## Results for crystals with the rock-salt structure: Poisson's ratio, lattice parameter a and elastic constant C11

The table below lists the Poisson's ratio, lattice parameter a and elastic constant C11 of 20 crystals with the rock-salt structure, calculated with PET-OMAD-S in UPET. The column for mean atomic mass is computed from the formula of each crystal and is independent of the method used.

| crystal | Poisson's ratio | a (Å) | C11 (GPa) | mean atomic mass (u) |
|---|---|---|---|---|
| PtSe | 0.405 | 5.21 | 275.98 | 137 |
| TaAs | 0.392 | 5.22 | 332.61 | 128 |
| TaGe | 0.348 | 5.20 | 336.77 | 127 |
| SnTe | 0.286 | 6.28 | 123.75 | 123 |
| TlCl | 0.377 | 6.33 | 49.88 | 120 |
| TaC | 0.282 | 4.44 | 663.24 | 96 |
| TaB | 0.213 | 4.57 | 553.05 | 96 |
| InAs | 0.331 | 5.66 | 151.28 | 95 |
| CsCl | 0.304 | 6.89 | 33.12 | 84 |
| AgCl | 0.429 | 5.45 | 75.25 | 72 |
| SnC | 0.209 | 4.74 | 270.74 | 65 |
| InN | 0.257 | 4.65 | 270.69 | 64 |
| YS | 0.315 | 5.46 | 244.76 | 60 |
| YP | 0.245 | 5.60 | 220.32 | 60 |
| NbC | 0.284 | 4.45 | 535.14 | 52 |
| RbH | 0.253 | 5.93 | 30.86 | 43 |
| GeC | 0.183 | 4.34 | 315.15 | 42 |
| ScN | 0.170 | 4.47 | 404.17 | 29 |
| SiC | 0.099 | 4.04 | 531.49 | 20 |
| NaH | 0.179 | 4.80 | 45.46 | 12 |

The Poisson's ratio ranges from 0.099 for SiC to 0.429 for AgCl. Crystals with a higher Poisson's ratio tend to have a higher mean atomic mass as well, although the relation is not strict. The tendency does not hold for YS and TaB: with 0.315 the Poisson's ratio of YS is higher than the 0.213 of TaB, while the mean atomic mass of YS, 60 u, is lower than that of TaB, 96 u.